This table gives effective hole mass and minimum direct gap for 12 crystals that contain calcium. Calculations done in GPAW at the GLLB-SC level. Structures were relaxed beforehand with a different method, PBEsol. Mean atomic mass here is a formula value, not an output of the runs.

```
crystal            hole mass (mₑ)  mean atomic mass (u)  minimum direct gap (eV)
CaMgO2 (R-3m)                1.31                 24.10                      8.0
CaF2 (fluorite)              2.50                 26.02                     13.3
Ca3PN (Pm-3m)                0.36                 33.04                      2.4
Ca2ZnN2 (I4/mmm)             1.23                 34.71                      2.5
Ca2PCl (R-3m)                0.85                 36.65                      3.4
Ca3AsN (Pm-3m)               0.31                 41.83                      2.2
Ca6SbPN2 (P4/mmm)            0.29                 42.12                      1.9
CaZn2P2 (P-3m1)              0.26                 46.56                      1.7
Ca2PBr (R-3m)                0.83                 47.76                      3.5
Ca3SbN (Pm-3m)               0.25                 51.20                      1.6
CaSe (rock salt)             0.48                 59.52                      4.9
Ca3BiN (Pm-3m)               0.19                 68.64                      1.6
```

Crystals with a larger effective hole mass mostly have a larger minimum direct gap too. Not without exceptions. Not all pairs follow. For Ca2ZnN2, effective hole mass is 1.23 mₑ and minimum direct gap is 2.5 eV. For CaSe, effective hole mass is 0.48 mₑ and minimum direct gap is 4.9 eV. So the larger effective hole mass comes with the smaller minimum direct gap here. Effective hole mass along one group of the periodic table: Ca3PN 0.36 mₑ, Ca3AsN 0.31 mₑ, Ca3SbN 0.25 mₑ, Ca3BiN 0.19 mₑ. Steady fall.